### Results for films with (110) faces: density of states near the Fermi level, surface energy and work function

The table below lists the density of states near the Fermi level, surface energy and work function of 13 films with (110) faces, all calculated with PBEsol in VASP.

```
crystal        crystal structure    film  DOS within 0.2 eV of the Fermi level (states/eV per atom)  surface energy (J/m²)  work function (eV)
ZrWTe8(110)                 P422   9.1 Å                                                      0.423                   0.24                4.04
LaC2(110)                 I4/mmm  13.8 Å                                                      0.310                   0.64                2.52
GaCoAgAu(110)               P4mm   4.1 Å                                                      0.992                   1.29                4.70
Zn2NiCu(110)                Pmmm   6.3 Å                                                      0.455                   1.45                4.85
ZnFeNi2(110)                Pmmm   4.1 Å                                                      0.520                   1.85                4.79
Ni3Pd(110)                  Pmmm   8.3 Å                                                      1.744                   1.98                5.19
TiTaSi4(110)                C2/m   6.8 Å                                                      0.654                   2.03                3.72
NiSi(110)                   Pnma   7.0 Å                                                      0.398                   2.25                4.66
Pt(110)                      fcc  20.8 Å                                                      1.792                   2.30                5.36
TaNb(110)              CsCl type   9.3 Å                                                      1.254                   2.41                4.73
ZrN(110)               rock salt  19.3 Å                                                      0.375                   2.88                2.86
Co3Ni(110)                P4/mmm   5.2 Å                                                      1.477                   2.91                4.87
W(110)                       bcc  13.5 Å                                                      0.618                   3.56                4.93
```

Looking at the work function, the largest value belongs to Pt(110) (5.36 eV) and the smallest to LaC2(110) (2.52 eV). The density of states near the Fermi level and the work function largely go together in this set: a higher density of states near the Fermi level usually comes with a larger work function. The trend does not hold for GaCoAgAu(110) and Zn2NiCu(110). Although the density of states near the Fermi level of GaCoAgAu(110) is higher (0.992 states/eV per atom versus 0.455 states/eV per atom), its work function (4.70 eV) is smaller than that of Zn2NiCu(110) (4.85 eV).